Calculated minimum direct gap and effective hole mass for crystals of space group Amm2

We calculated the minimum direct gap and effective hole mass of 13 crystals of space group Amm2. The method was r2SCAN. The program was VASP. The results are collected in the table below. The structures used here were not relaxed with the same method. They were relaxed beforehand with PBEsol.

```json
[
  {"crystal": "KHf2BiO6", "minimum direct gap (eV)": 4.417, "hole mass (mₑ)": 1.8},
  {"crystal": "SrHf2PbO6", "minimum direct gap (eV)": 4.020, "hole mass (mₑ)": 0.7},
  {"crystal": "KSn2BiO6", "minimum direct gap (eV)": 2.937, "hole mass (mₑ)": 1.6},
  {"crystal": "ZrSnPb2O6", "minimum direct gap (eV)": 2.759, "hole mass (mₑ)": 0.7},
  {"crystal": "ZrTiPb2O6", "minimum direct gap (eV)": 2.638, "hole mass (mₑ)": 0.6},
  {"crystal": "Mg7PbTe2Se6", "minimum direct gap (eV)": 2.290, "hole mass (mₑ)": 2.0},
  {"crystal": "CrMoO6", "minimum direct gap (eV)": 2.220, "hole mass (mₑ)": 1.5},
  {"crystal": "Na2LiS3", "minimum direct gap (eV)": 1.961, "hole mass (mₑ)": 0.9},
  {"crystal": "NbAlPb2O6", "minimum direct gap (eV)": 1.624, "hole mass (mₑ)": 0.5},
  {"crystal": "In2BrCl", "minimum direct gap (eV)": 1.413, "hole mass (mₑ)": 0.3},
  {"crystal": "SrHf2PbS6", "minimum direct gap (eV)": 1.339, "hole mass (mₑ)": 0.4},
  {"crystal": "MgZn2CdO4", "minimum direct gap (eV)": 1.143, "hole mass (mₑ)": 0.7},
  {"crystal": "SrHf2PbSe6", "minimum direct gap (eV)": 0.830, "hole mass (mₑ)": 0.3}
]
```

- Here one element moves down its group: SrHf2PbO6 0.7 mₑ, SrHf2PbS6 0.4 mₑ, SrHf2PbSe6 0.3 mₑ. The effective hole mass becomes smaller with every step.
- Now compare the effective hole mass with the minimum direct gap. Crystals with a larger effective hole mass mostly have a larger minimum direct gap as well. This is a tendency, not a strict rule.
- Not every crystal follows this trend. Compare Mg7PbTe2Se6 with SrHf2PbO6. Mg7PbTe2Se6 has the larger effective hole mass of the two, 2.0 mₑ against 0.7 mₑ. Yet its minimum direct gap is smaller, 2.290 eV against 4.020 eV.
- Likewise, CrMoO6 and ZrSnPb2O6 do not fit the tendency. The effective hole mass of CrMoO6, 1.5 mₑ, is larger than the 0.7 mₑ of ZrSnPb2O6. Even so, CrMoO6 has the smaller minimum direct gap. Its value is 2.220 eV, while ZrSnPb2O6 has 2.759 eV.
- Some crystals contain strontium. There are 3 of them. On average, their effective hole mass is 0.5 mₑ. For the others, the average is 1.1 mₑ.